Using SevenNet 0.13.0 with SevenNet-l3i5, we calculated the density and lattice parameter a of 16 crystals of space group Pm-3n. Here are the numbers. The mean atomic mass is not a calculated result. It follows directly from the formula.

```
crystal  density (g/cm³)  a (Å)  mean atomic mass (u)
Ta3Si               14.2   5.11                 142.7
PtMo3               12.7   5.02                 120.7
Nb3Ir               11.2   5.18                 117.7
Nb3Au               10.9   5.26                 118.9
V3Pt                10.3   4.82                  87.0
GaMo3                9.6   4.98                  89.4
Nb3Rh                9.1   5.19                  95.4
Mo3Si                8.8   4.92                  79.0
Nb3Sn                8.7   5.33                  99.4
Cr3Rh                8.6   4.64                  64.7
Cr3Ge                7.9   4.59                  57.2
Cr3Ga                7.7   4.60                  56.4
Nb3Si                7.5   5.13                  76.7
Nb3Al                7.2   5.21                  76.4
V3Ge                 6.9   4.77                  56.4
V3Si                 5.8   4.71                  45.2
```

There is a tendency for a higher mean atomic mass to come with a larger lattice parameter a, with some exceptions. The trend does not hold for PtMo3 and Nb3Al. The mean atomic mass is 120.7 u for PtMo3 and 76.4 u for Nb3Al, while the lattice parameter a is 5.02 Å for PtMo3, which is smaller than the 5.21 Å of Nb3Al.